Crystals of space group C2/m: computed density and volume per atom

PET-MAD-S 1.6 calculations with UPET 0.3.1 were performed for 9 crystals of space group C2/m, and the resulting density and volume per atom are given in the table. The values of the mean atomic mass are derived from the composition alone and are not results of the calculations.

\begin{tabular}{lrrr}
\hline
crystal & density (g/cm³) & volume per atom (Å³) & mean atomic mass (u) \\
\hline
SnPb3Se4 & 7.5 & 29.09 & 132 \\
Ti2SiGe & 5.4 & 15.22 & 49 \\
Hf3N4 & 10.8 & 13.03 & 84 \\
AlIn2Cu3O6 & 6.1 & 12.32 & 45 \\
Zr4HfNb2N7 & 8.4 & 11.72 & 59 \\
W6C5 & 16.3 & 10.79 & 106 \\
Ga2O3 & 5.9 & 10.50 & 37 \\
Sc2AlN3 & 4.2 & 10.40 & 26 \\
ZrTi5N6 & 5.7 & 10.03 & 35 \\
\hline
\end{tabular}

A broad positive correlation between volume per atom and mean atomic mass is observed, with a larger volume per atom mostly going together with a higher mean atomic mass. One counterexample is found in Ti2SiGe, whose volume per atom is larger than that of W6C5 (15.22 Å³ against 10.79 Å³) while its mean atomic mass is lower (49 u against 106 u). The volumes per atom range from 10.03 Å³ for ZrTi5N6 to 29.09 Å³ for SnPb3Se4.